This report covers 10 sheets that contain platinum. For each of them I calculated the band gap, effective electron mass, effective hole mass and mean nearest-neighbour distance with r2SCAN in VASP, and the table gives the values.

| crystal | band gap (eV) | electron mass (mₑ) | hole mass (mₑ) | mean nearest-neighbour distance (Å) |
|---|---|---|---|---|
| PtO2 | 2.01 | 1.4 | 2.80 | 2.036 |
| PdPtTe2Se2 | 1.47 | 0.7 | 0.75 | 2.500 |
| ZrPtSe3S | 0.78 | 0.5 | 0.35 | 2.522 |
| HfPtSe3S | 0.78 | 0.4 | 0.33 | 2.515 |
| ZrPt2Se2S4 | 1.40 | 0.8 | 2.24 | 2.435 |
| PtTe2 | 0.84 | 0.4 | 0.47 | 2.690 |
| Pd2Pt2TeSe4S3 | 1.52 | 1.3 | 1.05 | 2.326 |
| Zr2PtSe2S4 | 1.41 | 0.8 | 0.45 | 2.479 |
| Pd2Pt2Te3Se4S | 1.53 | 0.8 | 2.30 | 2.434 |
| PtTeSe | 1.16 | 0.9 | 0.86 | 2.595 |

Broadly, a crystal with a larger mean nearest-neighbour distance has a smaller band gap in these results. The trend fails for PdPtTe2Se2 and ZrPt2Se2S4. PdPtTe2Se2 leads in mean nearest-neighbour distance, 2.500 Å to 2.435 Å, and yet its band gap of 1.47 eV is larger than the 1.40 eV of ZrPt2Se2S4. PdPtTe2Se2 and ZrPtSe3S have nearly the same mean nearest-neighbour distance (2.500 Å and 2.522 Å), yet their band gap differs clearly, at 1.47 eV against 0.78 eV.